Table of work function, mean nearest-neighbour distance and band gap for films with (11-20) faces

PBEsol calculations in GPAW 26.7.0 supplied the work function, mean nearest-neighbour distance and band gap of the 9 films with (11-20) faces in the following table.

```
crystal            crystal structure   film  work function (eV)  mean nearest-neighbour distance (Å)  band gap (eV)
Ga2AsP(11-20)                    R3m  6.0 Å               4.858                                 2.36            0.0
IrRu(11-20)                     R-3m  4.0 Å               4.747                                 2.51            0.0
Al3CoCu(11-20)                  P3m1  6.1 Å               4.729                                 2.41            0.0
GeSnSb2(11-20)                   R3m  7.3 Å               4.597                                 2.71            0.0
OsMo(11-20)                  WC type  5.5 Å               4.545                                 2.56            0.0
Li2AlGa2As(11-20)               P3m1  8.5 Å               3.889                                 2.62            0.0
TiAl(11-20)                  WC type  7.1 Å               3.454                                 2.72            0.0
Ti(11-20)                        hcp  8.7 Å               3.270                                 2.74            0.0
ZrHf(11-20)                  WC type  7.9 Å               3.188                                 3.00            0.0
```

Sorting the table by work function shows the mean nearest-neighbour distance decreasing for the most part. IrRu(11-20) and Al3CoCu(11-20) do not fit the pattern. With 4.747 eV, IrRu(11-20) has a larger work function than Al3CoCu(11-20) with 4.729 eV, yet the mean nearest-neighbour distance of IrRu(11-20) (2.51 Å) is larger than that of Al3CoCu(11-20) (2.41 Å). ZrHf(11-20) shows the largest mean nearest-neighbour distance in the table (3.00 Å), Ga2AsP(11-20) the smallest (2.36 Å).